The minimum direct gaps shown below were computed for 18 crystals that contain sulfur using LDA in FLEUR. Structural relaxation had been carried out beforehand with PBE+D3(BJ), and these structures were used without change. Note that the mean atomic mass is determined by the composition, not by the calculations.

```
crystal     structure  minimum direct gap (eV)  mean atomic mass (u)
TiSnS4           P3m1                     0.49                    49
HfS2             Pa-3                     0.50                    81
HfSeS            P2/m                     0.51                    97
Sn2Se3S         P-3m1                     0.65                    84
MnReS4            P-1                     0.66                    62
SnSeS          P6_3mc                     0.74                    77
GaInS2          P-3m1                     0.77                    62
SiSnS4           P2/m                     0.96                    46
W2TeS3           P3m1                     1.09                    99
W3MoSe6S2          Pm                     1.11                    99
ZrHf2Se2S4       P3m1                     1.11                    82
W3MoSe2S6        P3m1                     1.14                    83
W2SeS3           P2/m                     1.28                    90
GaSBr            Pmmn                     1.30                    61
W2Se3S           P3m1                     1.30                   106
BiSBr            Pnma                     1.81                   107
SiS2        CdI2 type                     1.83                    31
WS2               R3m                     1.91                    83
```

In terms of minimum direct gap, the table spans from TiSnS4, at 0.49 eV, up to WS2, at 1.91 eV. Within this table, the minimum direct gap and the mean atomic mass show no clear relation to each other. A similar minimum direct gap does not guarantee a similar mean atomic mass. For BiSBr and SiS2, the minimum direct gaps are 1.81 eV and 1.83 eV, while the mean atomic masses are 107 u and 31 u. For the 4 entries that contain tin, the mean minimum direct gap comes to 0.71 eV. The other entries average 1.17 eV. It should be kept in mind that such calculations say nothing about whether every one of these crystals can be synthesised. Some are known only on paper.